### Crystals that contain indium and their calculated densities of states near the Fermi level

For 11 crystals that contain indium, the densities of states near the Fermi level listed in the table are results of calculations carried out with Quantum ESPRESSO at the PW91 level. The structures had been optimised beforehand with PBE, a different method from that of the present calculations. The mean atomic mass requires no calculation, since it is fixed by the formula of each crystal.

| crystal | structure | mean atomic mass (u) | DOS within 0.2 eV of the Fermi level (states/eV per atom) |
|---|---|---|---|
| InSi | zinc blende | 71.5 | 0.71 |
| Sr2AlIn2Pb | P3m1 | 106.5 | 0.55 |
| InSi | wurtzite | 71.5 | 0.52 |
| InSi | CsCl type | 71.5 | 0.51 |
| InSi | I-4m2 | 71.5 | 0.51 |
| InSi | rock salt | 71.5 | 0.51 |
| AlIn6 | C2/m | 102.3 | 0.45 |
| ZrInCuBi | P4/nmm | 119.6 | 0.44 |
| InPt5P | P4/mmm | 160.2 | 0.19 |
| CaIn2BiP | P6_3mc | 101.9 | 0.11 |
| AlIn4P2N3 | R3m | 59.0 | 0.07 |

The highest density of states near the Fermi level in the set belongs to InSi (zinc blende) (0.71 states/eV per atom), and the lowest to AlIn4P2N3 (0.07 states/eV per atom). Knowing the density of states near the Fermi level of a crystal in this set says little about its mean atomic mass, since the two vary without any evident pattern. Averaged over the 3 crystals that contain phosphorus, the density of states near the Fermi level is 0.12 states/eV per atom, while the other crystals average 0.53 states/eV per atom.